Crystals that contain hafnium and their calculated formation energy and volume per atom

Listed below are the calculated formation energy and volume per atom of 11 crystals that contain hafnium. The calculations were done with r2SCAN in VASP 6.6.1.

| crystal | structure | formation energy (eV/atom) | volume per atom (Å³) |
|---|---|---|---|
| Zr3Hf5C2N6 | Pm | -1.807 | 11.96 |
| HfTiO4 | P-42_1m | -3.608 | 11.41 |
| Hf3Si3P8 | C2 | -0.437 | 20.01 |
| ZrHfN2 | P3m1 | -1.997 | 11.78 |
| ZrHf2V2O10 | R3m | -3.178 | 9.98 |
| Cs2HfPCl | P-6m2 | -0.898 | 40.04 |
| Hf5N5O2 | C2/m | -2.436 | 11.49 |
| Hf3W2MoN6 | P-62m | -0.977 | 10.80 |
| Hf2Ti2CN3 | R-3m | -1.766 | 10.79 |
| HfTa | P-3m1 | 0.261 | 20.15 |
| ZrHfSiGe | Pmm2 | -0.532 | 18.47 |

Among the crystals in the table, Cs2HfPCl has the largest volume per atom (40.04 Å³) and ZrHf2V2O10 has the smallest volume per atom (9.98 Å³). In most cases, a higher formation energy goes together with a larger volume per atom. Hf3W2MoN6 is an exception to this trend: its formation energy is higher than that of ZrHfN2 (-0.977 eV/atom against -1.997 eV/atom), yet its volume per atom is smaller (10.80 Å³ against 11.78 Å³). The tendency is broken again by Hf2Ti2CN3 and Hf5N5O2. For Hf2Ti2CN3 we find a higher formation energy than for Hf5N5O2, namely -1.766 eV/atom against -2.436 eV/atom, and yet a volume per atom of 10.79 Å³, which is smaller than the 11.49 Å³ found for Hf5N5O2. The mean volume per atom is 11.36 Å³ for the 5 crystals that contain nitrogen and 20.01 Å³ for all other entries.

Whether all of these crystals can be made is not something these calculations show, and some exist only on paper.